Here we compare 10 lutetium-doped crystals. For each one the table gives the change in volume per atom and distance to the site's neighbours. The values come from PET-OMat-S calculations in UPET 0.3.1.

```json
[
  {"crystal": "WO3", "crystal structure": "P4/nmm", "defect": "Lu-doped, cell of 32 atoms", "change in volume (%)": 4.6, "mean distance to neighbours (Å)": 2.0992},
  {"crystal": "IrO2", "crystal structure": "P4_2/mnm", "defect": "Lu-doped, cell of 24 atoms", "change in volume (%)": 3.2, "mean distance to neighbours (Å)": 2.1305},
  {"crystal": "Zr3GeO8", "crystal structure": "I-42m", "defect": "Lu-doped, cell of 24 atoms", "change in volume (%)": 1.4, "mean distance to neighbours (Å)": 2.1746},
  {"crystal": "NaScO2", "crystal structure": "I4_1/amd", "defect": "Lu-doped, cell of 32 atoms", "change in volume (%)": 1.4, "mean distance to neighbours (Å)": 2.2461},
  {"crystal": "CeMo2Si2C", "crystal structure": "Cmmm", "defect": "Lu-doped, +1% biaxial strain in the (110) plane, cell of 24 atoms", "change in volume (%)": -0.4, "mean distance to neighbours (Å)": 2.6054},
  {"crystal": "Ce2YO3", "crystal structure": "P-3m1", "defect": "Lu-doped, cell of 24 atoms", "change in volume (%)": -0.5, "mean distance to neighbours (Å)": 2.2752},
  {"crystal": "YMg2B6", "crystal structure": "Cmmm", "defect": "Lu-doped, cell of 36 atoms", "change in volume (%)": -0.8, "mean distance to neighbours (Å)": 2.5869},
  {"crystal": "LaY3Se4", "crystal structure": "Pm-3m", "defect": "Lu-doped, cell of 32 atoms", "change in volume (%)": -1.7, "mean distance to neighbours (Å)": 2.7969},
  {"crystal": "Sr3V2O8", "crystal structure": "R-3m", "defect": "Lu-doped, cell of 26 atoms", "change in volume (%)": -2.7, "mean distance to neighbours (Å)": 2.6732},
  {"crystal": "La2TaNbO8", "crystal structure": "P2", "defect": "Lu-doped, cell of 24 atoms", "change in volume (%)": -3.4, "mean distance to neighbours (Å)": 2.4093}
]
```

Crystals with a larger distance to the site's neighbours mostly have a smaller change in volume per atom. Lu-doped La2TaNbO8 has a distance to the site's neighbours of 2.4093 Å and a change in volume per atom of -3.4 %. Lu-doped CeMo2Si2C has a larger distance to the site's neighbours, 2.6054 Å. Its change in volume per atom, -0.4 %, is nonetheless larger. This pair goes against the trend. The change in volume per atom ranges from -3.4 % for Lu-doped La2TaNbO8 to 4.6 % for Lu-doped WO3.